Calculations with PBE in GPAW gave the maximum shift of a host atom, outward shift of the neighbours and defect formation energy listed here for 12 point defects in crystals that contain aluminium.

\begin{tabular}{lrrrrr}
\hline
crystal & crystal structure & defect & max. shift of a host atom (Å) & mean outward shift of neighbours (Å) & defect formation energy (eV) \\
\hline
Al3InP4 & Amm2 & Al vacancy (site 2 of 2), cell of 31 atoms & 0.19 & 0.04 & 5.011 \\
Ti6Al16Ir7 & Fm-3m & Ti-on-Ir antisite (site 2 of 2), cell of 29 atoms & 0.28 & 0.06 & 3.407 \\
CsAlBr4 & Pnma & Br vacancy (site 2 of 3), cell of 23 atoms & 0.95 & -0.16 & 3.193 \\
Ba3AlAs3 & Cmce & As vacancy (next to 1 Al), cell of 27 atoms & 0.16 & -0.02 & 2.971 \\
Al2AsP & P-4m2 & P-on-Al antisite, cell of 32 atoms & 0.10 & 0.05 & 2.764 \\
AlCuGe2P4 & I-4 & P-on-Al antisite, cell of 32 atoms & 0.11 & -0.10 & 2.562 \\
AlGa5As6 & P3m1 & Al-on-As antisite (site 2 of 6), cell of 36 atoms & 0.06 & 0.02 & 2.355 \\
Al3Ga5As8 & P3m1 & As-on-Ga antisite (site 2 of 5), cell of 48 atoms & 0.19 & 0.13 & 1.835 \\
TaNbAl6 & C2/m & Nb-on-Al antisite (next to 8 Al, 1 Nb and 3 Ta), cell of 24 atoms & 0.05 & 0.00 & 1.604 \\
ZnAl & R-3m & Al-on-Zn antisite, cell of 50 atoms & 0.03 & 0.01 & -0.013 \\
Be4AlCu & Imm2 & Cu-on-Be antisite (12-fold site), −4.5\% biaxial strain in the (110) plane, cell of 36 atoms & 0.09 & 0.04 & -0.095 \\
Ga3AlAs4 & Pm-3m & Al-on-Ga antisite, cell of 32 atoms & 0.06 & -0.05 & -0.350 \\
\hline
\end{tabular}

The values showed no evident connection between maximum shift of a host atom and outward shift of the neighbours. Energies were computed for neutral defects, with the pure elements as the reference for exchanged atoms.